Calculated effective electron mass and band gap (method GLLB-SC, code GPAW) are tabulated for 9 crystals that contain silicon. The structures used here come from an earlier relaxation with PBEsol. Mean atomic masses are taken from the chemical formula, not calculated.

```
crystal       structure  electron mass (mₑ)  band gap (eV)  mean atomic mass (u)
SiGeN2O              Cc               0.441          6.228                  28.9
Si2Ge3Sn          I-4m2               0.214          0.502                  65.5
Cs2SiF6           Fm-3m               0.542         13.464                  45.3
HfSi2GeSn2N8         Pm               0.331          3.012                  46.9
Ge2SiN4             R3m               0.377          3.732                  32.8
ZrHfSi2O8         I-4m2               2.314          8.309                  37.8
Si3Ge2SnN8         C2/m               0.359          2.855                  32.9
ZnCdSiTe4          Aem2               0.666          2.379                 102.3
Si5SnC6              Cm               0.315          1.876                  27.6
```

Cs2SiF6 has the largest band gap in the table (13.464 eV), and Si2Ge3Sn has the smallest band gap (0.502 eV). The band gap follows the effective electron mass in most cases: a larger effective electron mass, a larger band gap. ZnCdSiTe4 has a larger effective electron mass than Ge2SiN4, 0.666 mₑ against 0.377 mₑ, but a smaller band gap, 2.379 eV against 3.732 eV. This runs against the trend. Of the entries, 4 contain tin. Their mean band gap is 2.061 eV, compared with 6.822 eV for the remainder.